The following defect formation energy, outward shift of the neighbours and density of states near the Fermi level of 18 point defects in crystals that contain silicon were calculated with VASP 6.6.1 at the PBEsol level.

| crystal | crystal structure | defect | defect formation energy (eV) | mean outward shift of neighbours (Å) | DOS within 0.4 eV of the Fermi level (states/eV per atom) |
|---|---|---|---|---|---|
| BaLaAl2Si2 | P6/mmm | Si vacancy, cell of 35 atoms | 0.52 | 0.123 | 0.545 |
| HfNi2Si2 | I4/mmm | Hf-on-Ni antisite, cell of 25 atoms | 2.77 | 0.232 | 0.443 |
| HfTi3Be4Si4 | P2/m | Si vacancy (site 2 of 2), cell of 23 atoms | 3.10 | -0.190 | 0.438 |
| ZrTaIr2Si2 | Pmn2_1 | Si-on-Ir antisite (site 2 of 2), cell of 24 atoms | 1.85 | 0.074 | 0.422 |
| MgCuSi | P-62m | Cu-on-Si antisite (next to 6 Cu and 3 Mg), cell of 27 atoms | 0.15 | 0.008 | 0.357 |
| HfPtSi2 | Pmn2_1 | Hf-on-Pt antisite, cell of 32 atoms | 1.11 | 0.079 | 0.346 |
| TaSiC2 | P6_3mc | C vacancy (next to 1 Si and 3 Ta), cell of 31 atoms | 0.92 | -0.137 | 0.342 |
| SiGe2Pb3 | P3m1 | Pb vacancy (next to 4 Ge), cell of 23 atoms | 0.60 | -0.893 | 0.311 |
| WSiC2 | P3m1 | C-on-W antisite (site 2 of 2), cell of 32 atoms | 1.94 | -0.428 | 0.300 |
| CaSi2 | R-3m | Si vacancy (site 2 of 2), cell of 23 atoms | 1.75 | 0.070 | 0.274 |
| Co3NiSi8 | Pm-3m | Co vacancy, cell of 23 atoms | 2.94 | -0.029 | 0.273 |
| PdPt3Si3Ge | Pm | Si vacancy (next to 2 Pd, 4 Pt and 2 Si), cell of 31 atoms | 1.32 | 0.012 | 0.241 |
| Si7C | Amm2 | Si vacancy (site 3 of 5), cell of 31 atoms | 1.91 | 0.595 | 0.237 |
| CoNiSi4 | P4/mmm | Co vacancy, −1% biaxial strain in the (001) plane, cell of 23 atoms | 3.20 | -0.027 | 0.229 |
| PdPtSi | Amm2 | Pd vacancy (11-fold site), cell of 26 atoms | 1.30 | -0.005 | 0.212 |
| Si4Ge5Sn | R3m | Si vacancy (site 1 of 4), cell of 29 atoms | 2.48 | -0.285 | 0.206 |
| Si3Sn2 | R3m | Si vacancy (site 6 of 6), cell of 29 atoms | 1.54 | -0.459 | 0.203 |
| Pt2SiGe | Pmma | Si vacancy, cell of 31 atoms | 1.28 | 0.084 | 0.198 |

The defect formation energies span 0.15 eV (the Cu-on-Si antisite in MgCuSi) to 3.20 eV (the Co vacancy in CoNiSi4). Sorting by defect formation energy does not bring the densities of states near the Fermi level into any clear order. The mean defect formation energy is 2.97 eV for the 3 crystals that contain nickel and 1.45 eV for all others. Defect energies are given for neutral defects, with atoms exchanged with the pure elements.